Films that contain thorium, density of states near the Fermi level, mean nearest-neighbour distance and surface energy

Values for density of states near the Fermi level, mean nearest-neighbour distance and surface energy of 16 films that contain thorium come from PBEsol calculations run in the unnamed code.

```
crystal        crystal structure    film  DOS within 0.2 eV of the Fermi level (states/eV per atom)  mean nearest-neighbour distance (Å)  surface energy (J/m²)
Th3B2C3(110)                P2/m   5.2 Å                                                      0.330                                1.970                   1.15
ThRu2B2(001)                Fddd  10.0 Å                                                      0.391                                2.181                   2.44
ThCo2Si2(100)             I4/mmm   8.0 Å                                                      0.572                                2.354                   1.95
ThCoSi3(100)                I4mm   8.3 Å                                                      0.382                                2.388                   1.56
ThOs2Si2(100)             I4/mmm   4.2 Å                                                      0.888                                2.477                   2.51
ThCu2Si2(100)             I4/mmm   8.2 Å                                                      0.488                                2.482                   1.84
ThCu2Ge2(100)             I4/mmm   8.3 Å                                                      0.504                                2.529                   1.64
ThPt2Si2(100)             P4/nmm   8.5 Å                                                      0.609                                2.534                   1.66
ThSi2(110)              I4_1/amd   7.2 Å                                                      0.528                                2.606                   1.15
ThInNi(10-10)              P-62m  18.8 Å                                                      0.663                                2.775                   1.57
Th2Ag(101)                I4/mcm   9.1 Å                                                      1.360                                3.038                   1.37
Th2Al(101)                I4/mcm   4.5 Å                                                      1.657                                3.057                   1.42
ThSb2(100)                P4/nmm   8.7 Å                                                      0.680                                3.067                   1.12
ThSb(001)              rock salt  15.7 Å                                                      0.670                                3.098                   0.72
ThTl3(111)            Cu3Au type   8.2 Å                                                      0.897                                3.248                   0.86
ThPb(11-20)                 R-3m   5.2 Å                                                      1.216                                3.299                   1.08
```

Where the density of states near the Fermi level is higher, the mean nearest-neighbour distance is mostly larger as well. ThOs2Si2(100) breaks the pattern relative to ThSi2(110), with a higher density of states near the Fermi level (0.888 states/eV per atom vs 0.528 states/eV per atom) but a smaller mean nearest-neighbour distance (2.477 Å vs 2.606 Å). ThCu2Si2(100) and ThCo2Si2(100) go against the trend too. The density of states near the Fermi level is higher for ThCo2Si2(100) (0.572 states/eV per atom against 0.488 states/eV per atom), but the mean nearest-neighbour distance of ThCo2Si2(100) is smaller (2.354 Å against 2.482 Å).